## Crystals that contain chromium: calculated formation energy, minimum optical phonon frequency and elastic constant C33

The table below lists the formation energy, minimum optical phonon frequency and elastic constant C33 of 11 crystals that contain chromium, calculated with MACE-MPA-0 in MACE 0.3.16.

```
crystal              formation energy (eV/atom)  min. optical phonon at Γ (cm⁻¹)  C33 (GPa)
ZrCrN2 (P-6m2)                            -0.72                            169.5     616.78
TiCrC2 (R-3m)                             -0.47                            151.2     519.56
Hf3CrC2N2 (P4mm)                          -1.09                             46.5     488.60
ZrHfCrN3 (P3m1)                           -1.32                             90.9     354.44
HfCr2CN2 (I4/mmm)                         -0.56                            -81.2     349.49
TaCrN2 (R-3m)                             -0.69                             32.0     315.67
Cr3Ga2Fe3C2 (P-4m2)                       -0.06                             88.4     306.44
Ti4CrAlN2 (P-6m2)                         -0.99                             85.2     276.87
CrFeNiCu (P4mm)                            0.15                            122.0     238.61
VCr2AlSe6 (R3)                            -0.64                            106.3      81.67
LiCrAsCl (P3m1)                           -0.67                             87.0      72.35
```

The minimum optical phonon frequency ranges from -81.2 cm⁻¹ for HfCr2CN2 to 169.5 cm⁻¹ for ZrCrN2. Sorting by formation energy does not bring the minimum optical phonon frequency into any recognisable order. The 3 crystals that contain hafnium have a mean minimum optical phonon frequency of 18.7 cm⁻¹, compared with 105.2 cm⁻¹ for the rest. Should any phonon frequency in the table be negative, it is to be read as imaginary, and the structure is then not stable in this form.